The table lists the longitudinal speeds of sound of 10 crystals that contain boron, calculated with AM05 in VASP. Unlike the other columns, the mean atomic mass follows from the chemical formula rather than from calculation.

| crystal | longitudinal speed of sound (km/s) | mean atomic mass (u) |
|---|---|---|
| CaB6 (Pm-3m) | 10.34 | 14.99 |
| B3PN2 (Imm2) | 13.55 | 15.24 |
| B3PN2 (I-4m2) | 13.56 | 15.24 |
| BaB6 (Pm-3m) | 8.63 | 28.88 |
| LaB6 (Pm-3m) | 8.64 | 29.11 |
| BAs (zinc blende) | 7.72 | 42.87 |
| B4SbAs3 (P-43m) | 7.12 | 48.72 |
| B2SbAs (P-4m2) | 6.66 | 54.58 |
| B4Sb3As (P-43m) | 6.29 | 60.43 |
| BSb (zinc blende) | 5.99 | 66.28 |

Crystals with a higher mean atomic mass tend to have a lower longitudinal speed of sound. B3PN2 (I-4m2) deviates from this trend: its mean atomic mass (15.24 u) exceeds that of CaB6 (14.99 u), yet its longitudinal speed of sound (13.56 km/s) is higher than that of CaB6 (10.34 km/s).

Mean longitudinal speed of sound: 6.52 km/s for the 4 crystals that contain antimony, 10.41 km/s for the rest. B3PN2 (I-4m2) has the highest longitudinal speed of sound in the table (13.56 km/s), and BSb has the lowest longitudinal speed of sound (5.99 km/s). For CaB6 and B3PN2 (I-4m2), mean atomic mass agrees closely (14.99 u against 15.24 u), but longitudinal speed of sound does not (10.34 km/s against 13.56 km/s).